We calculated the maximum zone-centre phonon frequency without LO shift, Poisson's ratio and Debye temperature of 12 crystals of two elements with r2SCAN, using VASP, and collect the results here.

| crystal | max. phonon at Γ, no LO shift (cm⁻¹) | Poisson's ratio | elastic Debye temperature (K) |
|---|---|---|---|
| SiC (R-3m) | 878.41 | 0.1637 | 1125.26 |
| TiN (P6_3/mmc) | 638.60 | 0.3065 | 713.76 |
| Si3C (P3m1) | 747.20 | 0.2415 | 707.51 |
| TeO3 (R-3c) | 859.80 | 0.1161 | 621.07 |
| OsO3 (ReO3 type) | 727.10 | 0.2859 | 571.40 |
| HfO2 (fluorite) | 600.83 | 0.3042 | 511.89 |
| NbAl (Cmmm) | 320.83 | 0.2925 | 458.55 |
| TiOs (CsCl type) | 229.74 | 0.2698 | 444.99 |
| WMo (CsCl type) | 187.55 | 0.2917 | 414.42 |
| PtAs2 (Pa-3) | 288.02 | 0.2356 | 384.32 |
| PtSb2 (Pa-3) | 201.99 | 0.2531 | 299.32 |
| Sr3As2 (R-3c) | 162.78 | 0.3093 | 199.68 |

The maximum zone-centre phonon frequency without LO shift spans from 162.78 cm⁻¹ for Sr3As2 to 878.41 cm⁻¹ for SiC. As a rule, the maximum zone-centre phonon frequency without LO shift is higher where the Debye temperature is higher, with some exceptions. One exception is TiN, with a Debye temperature of 713.76 K and a maximum zone-centre phonon frequency without LO shift of 638.60 cm⁻¹, compared with TeO3, with a Debye temperature of 621.07 K and a maximum zone-centre phonon frequency without LO shift of 859.80 cm⁻¹. Its Debye temperature is higher, but its maximum zone-centre phonon frequency without LO shift is lower. The mean maximum zone-centre phonon frequency without LO shift is 729.24 cm⁻¹ for the 3 crystals that contain oxygen and 406.12 cm⁻¹ for all others.